### A table of density, mean nearest-neighbour distance and formation energy for crystals of four elements

Using optB88-vdW as implemented in SIESTA, we computed the density, mean nearest-neighbour distance and formation energy of 9 crystals of four elements, and the table shows them side by side. Unlike the other columns, the mean atomic mass comes straight from the formula rather than from the calculations.

| crystal | density (g/cm³) | mean atomic mass (u) | mean nearest-neighbour distance (Å) | formation energy (eV/atom) |
|---|---|---|---|---|
| Zr3CuAu3Pb2 (P-62m) | 12.010 | 149.17 | 2.749 | -0.148 |
| Ni3Pt2RuSi6 (P4mm) | 8.622 | 69.65 | 2.376 | -0.388 |
| Cd2Hg2TeS3 (P3m1) | 6.143 | 106.22 | 2.608 | -0.473 |
| Pt3IrSi3Ge (Pm) | 12.239 | 116.79 | 2.444 | -0.531 |
| TaWMoP3 (Amm2) | 10.036 | 92.28 | 2.496 | -0.623 |
| La2GaPt2As (Imm2) | 9.572 | 135.44 | 2.745 | -1.154 |
| Ba2TaRuO6 (P4/mmm) | 7.935 | 65.27 | 2.170 | -2.881 |
| Y2TiPbO6 (R32) | 5.817 | 52.89 | 2.052 | -3.032 |
| BaSrTi2O6 (Fm-3m) | 5.506 | 41.67 | 2.152 | -3.602 |

BaSrTi2O6 has the lowest formation energy in the set, -3.602 eV/atom, while that of Zr3CuAu3Pb2 is the highest, at -0.148 eV/atom. A higher mean atomic mass generally goes with a higher formation energy here, although individual crystals may not follow it. One pair that goes against it is La2GaPt2As and Ni3Pt2RuSi6. Although La2GaPt2As has the higher mean atomic mass, 135.44 u compared with 69.65 u, its formation energy of -1.154 eV/atom is lower than the -0.388 eV/atom of Ni3Pt2RuSi6. Averaged over the 3 crystals that contain oxygen, the formation energy comes to -3.172 eV/atom. For the others it is -0.553 eV/atom.